Computed volume per atom, band gap, transverse speed of sound and Young's modulus across crystals that contain germanium

All values below come from r2SCAN calculations in VASP and give the volume per atom, band gap, transverse speed of sound and Young's modulus of 13 crystals that contain germanium.

| crystal | volume per atom (Å³) | band gap (eV) | transverse speed of sound (km/s) | Young's modulus (GPa) |
|---|---|---|---|---|
| Ge2SiN4 (spinel) | 9.355 | 2.2 | 6.1 | 508.6 |
| CaGeO3 (cubic perovskite) | 10.454 | 1.6 | 5.2 | 337.0 |
| Zr3GeO8 (Cmmm) | 11.977 | 2.9 | 4.4 | 277.9 |
| Ni3Ge (Cu3Au type) | 11.057 | 0.0 | 3.2 | 250.0 |
| HfPtGe (half-Heusler) | 19.182 | 1.3 | 2.3 | 181.3 |
| CoSiGe (P4/mmm) | 13.518 | 0.0 | 3.1 | 163.2 |
| CoSiGe (P4/nmm) | 13.495 | 0.0 | 2.9 | 148.5 |
| Si3Ge4Sn (P-43m) | 23.069 | 0.5 | 3.5 | 131.1 |
| Si3Ge (Fmm2) | 21.848 | 0.3 | 4.1 | 125.5 |
| LaGe3 (Cu3Au type) | 21.875 | 0.0 | 2.5 | 103.7 |
| Ba3GeO (Pm-3m) | 30.968 | 0.0 | 2.3 | 68.5 |
| GeSn (rock salt) | 23.596 | 0.0 | 1.9 | 66.7 |
| GeSnO4 (F-43m) | 24.696 | 2.8 | 2.7 | 58.9 |

- Of all entries, GeSn shows the lowest transverse speed of sound, 1.9 km/s, and Ge2SiN4 the highest transverse speed of sound, 6.1 km/s.
- Sorting by volume per atom roughly reverses the order by transverse speed of sound: the larger the volume per atom, the lower the transverse speed of sound, on the whole.
- Compare Si3Ge4Sn with HfPtGe: the volume per atom of Si3Ge4Sn is larger at 23.069 Å³ (against 19.182 Å³), but its transverse speed of sound of 3.5 km/s is higher than the 2.3 km/s of HfPtGe.